# Calculated elastic constant C12, elastic constant C13 and transverse speed of sound of crystals that contain iron

Calculated values of the elastic constant C12, elastic constant C13 and transverse speed of sound follow for 12 crystals that contain iron. The method is PET-OMat-S, and the program is UPET. It should be kept in mind that these calculations do not decide whether all of the crystals can be made, and that some exist only on paper.

| crystal | structure | C12 (GPa) | C13 (GPa) | transverse speed of sound (km/s) |
|---|---|---|---|---|
| Fe3CoNi2 | P3m1 | 4.57 | −21 | 3.3 |
| CaFe2PbO6 | P4/mmm | 86.06 | 87 | 3.4 |
| Mn2FeNi | P4mm | −21.89 | 94 | 3.0 |
| MnFe2Co | P-6m2 | 98.85 | 107 | 3.7 |
| FeCo3Si3Ge | R3 | 121.61 | 125 | 3.8 |
| FeNiSi4 | P4/mmm | 96.02 | 126 | 3.0 |
| Fe2Pd3Pt3 | P4mm | 144.61 | 140 | 2.3 |
| HfFeCo3Ni3 | P4mm | 130.47 | 146 | 2.8 |
| CrFeCN | P3m1 | 211.45 | 154 | 2.2 |
| FeNi6Pt | P4/mmm | 157.89 | 155 | 2.9 |
| VFeNi3Pt3 | P-4m2 | 166.81 | 165 | 2.5 |
| FeNiPtMo | P4mm | 81.66 | 178 | 2.8 |

Highest value of transverse speed of sound: FeCo3Si3Ge, 3.8 km/s. Lowest value: CrFeCN, 2.2 km/s. In most cases, a crystal whose transverse speed of sound is higher has a lower elastic constant C13. Compare FeCo3Si3Ge with Fe3CoNi2: the transverse speed of sound is 3.8 km/s and 3.3 km/s, so FeCo3Si3Ge has the higher transverse speed of sound. The elastic constant C13 of FeCo3Si3Ge (125 GPa) is nevertheless higher than that of Fe3CoNi2 (−21 GPa). Of the crystals in the table, 4 contain cobalt. Their mean transverse speed of sound is 3.4 km/s, against 2.8 km/s for the remaining ones.